For 8 crystals that contain oxygen, density, maximum atomic spin moment and formation energy were calculated with the unnamed plane-wave code at the r2SCAN level, and the results are collected below.

```
crystal     structure  density (g/cm³)  max. spin moment of an atom (μB)  formation energy (eV/atom)
SrCu2Pb3O6         C2            8.645                               0.4                       -1.28
CaLaRu2O6       Fm-3m            6.542                               0.9                       -2.10
NdAgO2       I4_1/amd            7.500                               2.9                       -2.27
MnWO4            P2/c            7.327                               4.3                       -2.31
Ba2AlRuO6       Fm-3m            6.724                               1.7                       -2.53
BaHfCr2O7        Imma            6.727                               2.0                       -2.65
LiHf2FeO6        Amm2            6.291                               3.7                       -2.67
LaAl2FeO6       I-42m            5.689                               3.9                       -2.85
```

For density, the range runs from 5.689 g/cm³ for LaAl2FeO6 up to 8.645 g/cm³ for SrCu2Pb3O6. Where the density is higher, the formation energy is usually higher too. For MnWO4 and CaLaRu2O6, things go the other way: MnWO4 leads in density with 7.327 g/cm³ against 6.542 g/cm³, but its formation energy is lower, at -2.31 eV/atom compared with -2.10 eV/atom.